Using GPAW and PBE, the outward shift of the neighbours and maximum shift of a host atom were calculated for 8 calcium vacancies, as listed in the table below.

| crystal | crystal structure | defect | mean outward shift of neighbours (Å) | max. shift of a host atom (Å) |
|---|---|---|---|---|
| Ca2Si3C | R32 | Ca vacancy (next to 2 C, 6 Ca and 12 Si), cell of 23 atoms | 0.0 | 0.231 |
| CaClF | – | Ca vacancy (next to 6 Cl), sheet, cell of 35 atoms | 0.2 | 0.711 |
| SrCaGe | Pnma | Ca vacancy, cell of 23 atoms | 0.1 | 0.328 |
| Ca4Al6O13 | I-43m | Ca vacancy, cell of 45 atoms | 0.2 | 0.587 |
| CaGa2 | P6_3/mmc | Ca vacancy, cell of 23 atoms | −0.1 | 0.154 |
| CaWO4 | I4_1/a | Ca vacancy, cell of 23 atoms | 0.1 | 0.223 |
| SrCaBr4 | R-3m | Ca vacancy, cell of 23 atoms | 0.1 | 0.147 |
| CaSi2 | P4_332 | Ca vacancy, cell of 23 atoms | 0.0 | 0.129 |

In general, where the maximum shift of a host atom is larger, the outward shift of the neighbours is larger too, with some exceptions. The Ca vacancy in Ca2Si3C and the Ca vacancy in SrCaBr4 go against this: the Ca vacancy in Ca2Si3C has a maximum shift of a host atom of 0.231 Å and the Ca vacancy in SrCaBr4 one of 0.147 Å, but the outward shift of the neighbours is 0.0 Å for the Ca vacancy in Ca2Si3C and 0.1 Å for the Ca vacancy in SrCaBr4, so that of the Ca vacancy in Ca2Si3C is smaller. The maximum shift of a host atom ranges from 0.129 Å for the Ca vacancy in CaSi2 up to 0.711 Å for the Ca vacancy in CaClF.